Calculations with MACE-MPA-0, run in MACE, provide the change in volume per atom and distance to the site's neighbours of the 6 gadolinium-doped crystals in the table below.

```
crystal,crystal structure,defect,change in volume (%),mean distance to neighbours (Å)
YOs2,P6_3/mmc,"Gd-doped, cell of 36 atoms",0.045,3.18
PbTe,rock salt,"Gd-doped, cell of 32 atoms",0.173,3.18
ScIr2,cubic Laves,"Gd-doped, cell of 24 atoms",1.342,3.14
Nb,bcc,"Gd-doped, cell of 32 atoms",1.406,2.98
Ru,hcp,"Gd-doped, cell of 36 atoms",1.958,2.80
ScN,rock salt,"Gd-doped, cell of 32 atoms",2.483,2.35
```

The change in volume per atom ranges from 0.045 % for Gd-doped YOs2 to 2.483 % for Gd-doped ScN. Crystals with a larger change in volume per atom mostly have a smaller distance to the site's neighbours.